### The net spin moments per atom of crystals that contain yttrium compared

For this exercise we take 10 crystals that contain yttrium and tabulate their net spin moments per atom, values that were calculated with r2SCAN using VASP 6.6.1. The calculations were done on structures relaxed beforehand with a separate method, PBE. Only the mean atomic mass does not stem from the calculations, since the formula already determines it.

```
crystal	structure	net moment per atom (μB)	mean atomic mass (u)
YCrO3	Pnma	0.600	37.8
Y2MnFeO6	Fm-3m	0.700	38.5
YFeO3	R-3c	0.000	38.5
YMn6Si4Ge2	P6/mmm	0.955	52.0
YTiSi	P4/nmm	0.156	55.0
YFe3	R-3m	1.599	64.1
GdY2Fe9	R3m	2.245	69.8
YMnAs2	P4/nmm	0.963	73.4
CeY	R-3m	0.656	114.5
YCoPb5	P4/mmm	0.176	169.1
```

The mean atomic mass does not follow the net spin moment per atom in any obvious way here. Of all the crystals in the table, GdY2Fe9 has the largest net spin moment per atom, 2.245 μB, and YFeO3 the smallest, 0.000 μB.